Data set: volume per atom and density of crystals that contain lithium

This data set contains 17 crystals that contain lithium. For each, SevenNet 0.13.0 with SevenNet-0 provides the calculated volume per atom and density.

| crystal | volume per atom (Å³) | density (g/cm³) |
|---|---|---|
| Li2AuAsTe4 (P-42m) | 30.923 | 5.344 |
| Cs3RbLi2In2Cl12 (R3m) | 29.320 | 3.265 |
| Li2ICl (P4/mmm) | 22.761 | 3.214 |
| LiMg14Sn (Amm2) | 22.646 | 2.135 |
| LiBr (rock salt) | 21.154 | 3.409 |
| LiAgS (half-Heusler) | 18.468 | 4.402 |
| LiSc2Ru (Heusler) | 17.541 | 4.684 |
| LiCS2 (P2_1/c) | 17.399 | 1.982 |
| Li2NbSbO6 (Amm2) | 14.992 | 3.595 |
| Li3BrO (Pm-3m) | 12.768 | 3.036 |
| NaLiTa2O6 (Amm2) | 12.634 | 6.412 |
| LiAuPdO2 (Imm2) | 12.473 | 9.115 |
| Li2NbVO6 (Fm-3m) | 11.551 | 3.647 |
| NaLiIr2O4 (P2/m) | 10.955 | 9.063 |
| Li3Ni3TeO8 (R-3m) | 10.272 | 4.877 |
| Li2SiO3 (Cmc2_1) | 10.196 | 2.442 |
| Li2VGaO4 (P2/m) | 9.403 | 4.383 |

At 30.923 Å³, the volume per atom of Li2AuAsTe4 is the largest in the table. Li2VGaO4 sits at the other end with 9.403 Å³. We see no clear link between the density and the volume per atom across this table. To obtain the density, divide the mean atomic mass (in u) by the volume per atom (in Å³) and multiply by 1.6605. The result is in g/cm³. With densities of 4.402 g/cm³ and 4.383 g/cm³, LiAgS and Li2VGaO4 are almost alike in this respect. Their volumes per atom, 18.468 Å³ and 9.403 Å³, are not.